### Table of formation energy and volume per atom for crystals of space group P-4m2

This table gives formation energy and volume per atom for 15 crystals of space group P-4m2, all values calculated with LDA in SIESTA 5.4.2. Such calculations leave open whether every one of these crystals can be made, and some are known only on paper.

| crystal | formation energy (eV/atom) | volume per atom (Å³) |
|---|---|---|
| SiGe3 | 0.0093 | 21.86 |
| Al2In4Sb4PN | -0.0332 | 27.01 |
| ZnPbTe2 | -0.0829 | 35.90 |
| BaNaInP2 | -0.2310 | 31.71 |
| In3AgAs2Se2 | -0.2729 | 27.46 |
| InCuSe2 | -0.3500 | 23.98 |
| LiIn3P2Te2 | -0.3762 | 27.81 |
| Li4AgAuSb2 | -0.5244 | 17.01 |
| ZnCdSe2 | -0.5346 | 24.74 |
| HfSnS4 | -1.0001 | 20.53 |
| ZrSnS4 | -1.0227 | 20.85 |
| GaAlN2 | -1.4545 | 10.68 |
| ScGaN2 | -1.4931 | 12.56 |
| Si2GeSnO8 | -2.1162 | 20.53 |
| HfTiO4 | -3.6704 | 9.97 |

ZnPbTe2 has the largest volume per atom in the table, at 35.90 Å³, and HfTiO4 the smallest, at 9.97 Å³. The formation energy broadly follows the volume per atom: crystals whose volume per atom is larger mostly have a higher formation energy. The tendency does not hold for LiIn3P2Te2 and SiGe3: the volume per atom of LiIn3P2Te2 is larger (27.81 Å³ against 21.86 Å³), while its formation energy is lower (-0.3762 eV/atom against 0.0093 eV/atom). The volume per atom averages 28.84 Å³ among the 3 crystals that contain phosphorus and 20.51 Å³ among the rest.